Films that contain iron compared by maximum atomic spin moment and work function

For 11 films that contain iron, the maximum atomic spin moment and work function were calculated in VASP at the PBE level and are listed below.

| crystal | crystal structure | film | max. spin moment of an atom (μB) | work function (eV) |
|---|---|---|---|---|
| LiFeAs(100) | P4/nmm | 5.7 Å | 1.82 | 4.00 |
| ScTaFeCo(110) | P4mm | 8.7 Å | 0.44 | 4.10 |
| Nb5Mn3Fe2(010) | – | 11 Å, Fe at the surface | 1.79 | 4.24 |
| Fe2CoNi(100) | I-4m2 | 3.5 Å | 2.92 | 4.25 |
| Fe2Co(110) | Cmme | 3.5 Å | 2.81 | 4.28 |
| Fe2As(100) | P4/nmm | 5.5 Å | 2.58 | 4.52 |
| FeSb2(010) | – | 10 Å, Sb at the surface | 2.01 | 4.67 |
| Fe3Si(110) | Fm-3m | 5.9 Å | 2.60 | 4.75 |
| FeRh(110) | CsCl type | 12.8 Å | 3.22 | 4.76 |
| FeNi3(100) | Pmmn | 8.1 Å | 2.94 | 4.99 |
| FeCl2(100) | rutile | 14.9 Å | 3.54 | 5.82 |

Of all entries, FeCl2(100) has the largest maximum atomic spin moment at 3.54 μB, while ScTaFeCo(110) has the smallest at 0.44 μB. Where maximum atomic spin moment is larger, work function is usually larger too. Against the tendency, Fe2CoNi(100) shows a larger maximum atomic spin moment than FeSb2(010) (2.92 μB vs. 2.01 μB), while its work function is smaller (4.25 eV vs. 4.67 eV).